A table of Poisson's ratio, transverse speed of sound and Young's modulus for crystals of space group Cm

The table lists the Poisson's ratio, transverse speed of sound and Young's modulus of 11 crystals of space group Cm, which I calculated with PET-OMAD-S in UPET.

\begin{tabular}{lrrr}
\hline
crystal & Poisson's ratio & transverse speed of sound (km/s) & Young's modulus (GPa) \\
\hline
AlInB3N5 & 0.2630 & 5.416 & 366.9 \\
W2MoSi5Ge & 0.1906 & 4.187 & 380.8 \\
Y2ScAlGaIn3N8 & 0.2807 & 3.680 & 234.8 \\
Al4Ga4P7N & 0.2755 & 3.659 & 115.5 \\
Nb4As3P & 0.2863 & 3.221 & 207.0 \\
GaInS3 & 0.3173 & 2.331 & 63.5 \\
Ge9Pb & 0.2692 & 2.296 & 78.4 \\
HfSiC2 & 0.3935 & 2.221 & 103.5 \\
AlGaIn2Sb4 & 0.2742 & 2.123 & 61.3 \\
Hf2Sn2TeS7 & 0.2586 & 2.001 & 55.6 \\
K3NaAg8S6 & 0.3764 & 1.364 & 26.2 \\
\hline
\end{tabular}

The Young's modulus and the transverse speed of sound tend to go together: a higher Young's modulus mostly comes with a higher transverse speed of sound. One exception is HfSiC2: its Young's modulus is higher than that of GaInS3 (103.5 GPa against 63.5 GPa), yet its transverse speed of sound is lower (2.221 km/s against 2.331 km/s). Averaged over the 3 crystals that contain nitrogen, the transverse speed of sound is 4.252 km/s, against 2.468 km/s for the rest. The highest transverse speed of sound I found is that of AlInB3N5 (5.416 km/s). The lowest transverse speed of sound is that of K3NaAg8S6 (1.364 km/s).